Calculated band gap on the k-point mesh and formation energy for crystals that contain oxygen

We calculated the band gap on the k-point mesh and formation energy of 12 crystals that contain oxygen with PBE+U, using VASP. The results are shown in the table below. Zero stands for any gap under 0.1 eV.

| crystal | structure | gap on the k-point mesh (eV) | formation energy (eV/atom) |
|---|---|---|---|
| Ba2TaMnO6 | I4/mmm | 0.31 | -3.10 |
| Sr2NiP2O8 | C2/m | 2.73 | -2.92 |
| CaV2P4O14 | P-1 | 2.09 | -2.85 |
| Mn3PO4F3 | R3 | 3.31 | -2.58 |
| Mg2V2MnO8 | C2/c | 1.59 | -2.55 |
| Ca2CoReO6 | P2_1/c | 0.00 | -2.52 |
| V2Zn2O7 | C2/c | 2.56 | -2.17 |
| MnNi2B2O6 | Pnnm | 3.02 | -2.11 |
| MnSO4 | Cmcm | 4.05 | -2.04 |
| NaMnS2O8 | P321 | 0.00 | -1.94 |
| K6Cr2O7 | P2_1/c | 2.27 | -1.93 |
| CoRhBO4 | Pnma | 1.42 | -1.79 |

Of all the crystals in the table, CoRhBO4 has the highest formation energy, at -1.79 eV/atom, and Ba2TaMnO6 has the lowest formation energy, at -3.10 eV/atom. It is natural to ask whether the formation energy and the band gap on the k-point mesh are linked. For the crystals in this table, there is no clear sign that they are. The 3 crystals that contain phosphorus have a mean formation energy of -2.78 eV/atom, while the rest have a mean of -2.24 eV/atom.